Minimum direct gap and effective hole mass computed for crystals that contain gallium

This table lists the minimum direct gap and effective hole mass of 9 crystals that contain gallium, calculated with SCAN in VASP. Before the present calculations, each structure was relaxed with r2SCAN. The mean atomic mass is not a calculated result. It follows directly from the chemical formula.

```
crystal             minimum direct gap (eV)  mean atomic mass (u)  hole mass (mₑ)
GaIn4AsP4 (R3m)                        0.37                 72.78            0.14
AlGa2InO6 (Cm)                         2.67                 37.72            1.51
GaInS3 (R3c)                           0.90                 56.14            0.65
AlGa2Sb2P (P3m1)                       0.41                 73.49            0.11
AlGaCu2Te2Se2 (C2)                     0.72                 79.62            0.24
AlGa2As2P (Cm)                         1.65                 57.87            0.20
AlGaCu2Se2S2 (C2)                      1.27                 55.73            0.50
AlGa2SbAs2 (Cm)                        0.74                 73.01            0.12
AlGaInN3 (I4mm)                        1.89                 42.26            0.69
```

Across the table, the minimum direct gap mostly falls as the mean atomic mass rises, though not in every case. AlGaCu2Te2Se2 and GaIn4AsP4 run against the tendency: with a mean atomic mass of 79.62 u against 72.78 u, AlGaCu2Te2Se2 has the higher mean atomic mass, whereas its minimum direct gap, 0.72 eV against 0.37 eV, is larger.